Comparing maximum atomic spin moment, density of states near the Fermi level and formation energy among crystals of space group R-3m that contain palladium

Here we look at 8 crystals of space group R-3m that contain palladium. Their maximum atomic spin moment, density of states near the Fermi level and formation energy, as listed below, are results of calculations with PBEsol, performed in Quantum ESPRESSO.

| crystal | max. spin moment of an atom (μB) | DOS within 0.2 eV of the Fermi level (states/eV per atom) | formation energy (eV/atom) |
|---|---|---|---|
| Co3Pd | 1.8 | 1.093 | 0.098 |
| Zr2FePd3 | 2.6 | 1.078 | -0.431 |
| Co3Pd2 | 2.0 | 0.949 | 0.099 |
| Li2MgMnPd4 | 3.8 | 0.247 | -0.438 |
| Ni3Pd | 0.8 | 1.613 | 0.078 |
| MnFeCo3Pd3 | 3.3 | 0.962 | 0.055 |
| Ni2PdPt | 0.8 | 1.503 | 0.013 |
| Co2Ni2Pd | 1.9 | 1.212 | 0.089 |

A similar density of states near the Fermi level does not imply a similar maximum atomic spin moment, as Co3Pd2 (0.949 states/eV per atom, 2.0 μB) and MnFeCo3Pd3 (0.962 states/eV per atom, 3.3 μB) show. The table suggests an inverse connection between density of states near the Fermi level and maximum atomic spin moment. Crystals with a higher density of states near the Fermi level usually show a smaller maximum atomic spin moment. The tendency does not hold for every pair. Compare Zr2FePd3 and Co3Pd2: Zr2FePd3 has the higher density of states near the Fermi level (1.078 states/eV per atom against 0.949 states/eV per atom), while its maximum atomic spin moment is larger (2.6 μB against 2.0 μB). Averaged over the 3 crystals that contain nickel, the maximum atomic spin moment comes to 1.2 μB, compared with 2.7 μB for the others.